The values of lattice parameter a and formation energy in this table are calculated, not measured. They come from PW91 runs in VASP for 7 crystals with the cubic Laves structure. Unlike the other columns, the mean atomic mass follows directly from the formula.

| crystal | a (Å) | mean atomic mass (u) | formation energy (eV/atom) |
|---|---|---|---|
| MgCu2 | 7.046 | 50 | -0.1596 |
| MgRu2 | 7.277 | 75 | 0.1490 |
| HfZn2 | 7.347 | 103 | -0.1958 |
| HfMo2 | 7.577 | 123 | -0.1711 |
| HfW2 | 7.626 | 182 | -0.1751 |
| MgAu2 | 7.810 | 139 | -0.3268 |
| Li2Mg | 7.828 | 13 | -0.0056 |

MgRu2 has the highest formation energy in the table, at 0.1490 eV/atom. MgAu2 has the lowest, at -0.3268 eV/atom. The formation energy tends to fall as the mean atomic mass rises. Some crystals do not follow this. Compare MgRu2 with MgCu2. The mean atomic mass of MgRu2 is higher, at 75 u versus 50 u. Its formation energy, at 0.1490 eV/atom versus -0.1596 eV/atom, is higher all the same.